Values of formation energy and volume per atom for 11 crystals that contain holmium are given below. They were computed with VASP using PBE. Unlike the other columns, mean atomic mass does not come from the calculations but from the formula.

| crystal | structure | formation energy (eV/atom) | mean atomic mass (u) | volume per atom (Å³) |
|---|---|---|---|---|
| HoV4Si8 | I4/mmm | −0.34 | 46 | 14.27 |
| Ho2Mn3B6 | Cmmm | −0.48 | 51 | 10.76 |
| HoCr2Fe2Si2 | Pnnm | −0.42 | 62 | 13.68 |
| Ho2Ga3Fe14C2 | C2/m | −0.15 | 64 | 12.71 |
| HoGa6Fe6 | Immm | −0.32 | 71 | 14.20 |
| Ho3Mg2V6 | Im-3m | 0.32 | 77 | 19.47 |
| Ho5Co2Ni15Ge8 | Amm2 | −0.51 | 80 | 14.72 |
| La2SmHo2Co15 | P4/mmm | 0.23 | 82 | 15.87 |
| Ho7InCo4Ge12 | P4/m | −0.68 | 99 | 18.72 |
| Ho2CrAs2 | P3m1 | −0.87 | 106 | 21.57 |
| Ho6Ni2Sn | Immm | −0.42 | 136 | 25.01 |

The largest value of volume per atom belongs to Ho6Ni2Sn (25.01 Å³), the smallest to Ho2Mn3B6 (10.76 Å³). A higher mean atomic mass mostly goes with a larger volume per atom. Ho2Ga3Fe14C2 departs from the tendency relative to HoV4Si8: mean atomic mass 64 u against 46 u, volume per atom 12.71 Å³ against 14.27 Å³. Its volume per atom is thus smaller although its mean atomic mass is higher. The 3 crystals that contain iron have a mean volume per atom of 13.53 Å³. For the others, the mean is 17.55 Å³.